## The elastic constant C13, lattice parameter a and longitudinal speed of sound of crystals of space group P-4m2 that contain phosphorus

The table below lists the elastic constant C13, lattice parameter a and longitudinal speed of sound of 11 crystals of space group P-4m2 that contain phosphorus, calculated with r2SCAN in the unnamed code. The mean atomic mass requires no calculation, since it is determined by the formula alone.

| crystal | C13 (GPa) | a (Å) | mean atomic mass (u) | longitudinal speed of sound (km/s) |
|---|---|---|---|---|
| Al2PN | 101.29 | 3.48 | 24.7 | 9.1 |
| Al3CuP2S2 | 68.62 | 3.81 | 33.8 | 7.1 |
| GaAlP2 | 63.91 | 3.87 | 39.7 | 7.1 |
| Al2AsP | 61.01 | 3.94 | 40.0 | 6.9 |
| AlGa3P4 | 62.27 | 3.86 | 45.0 | 6.7 |
| Al3CuP2Se2 | 62.59 | 3.89 | 45.5 | 6.1 |
| Al3CuP2Te2 | 54.83 | 4.04 | 57.7 | 5.5 |
| Ga2AsP | 55.17 | 3.93 | 61.3 | 5.6 |
| GaInP2 | 57.06 | 4.00 | 61.6 | 5.5 |
| GaInAsP | 52.16 | 4.08 | 72.6 | 5.0 |
| In2SbP | 41.19 | 4.40 | 95.6 | 4.1 |

A crystal with a higher longitudinal speed of sound usually has a lower mean atomic mass, with some exceptions. The trend does not hold for Ga2AsP and Al3CuP2Te2. Although the longitudinal speed of sound of Ga2AsP is higher, at 5.6 km/s compared with 5.5 km/s, its mean atomic mass is higher: 61.3 u against 57.7 u. The series Al3CuP2S2 7.1 km/s, Al3CuP2Se2 6.1 km/s, Al3CuP2Te2 5.5 km/s differs in only one element, taken from successive rows of the same group. The longitudinal speed of sound falls at each step.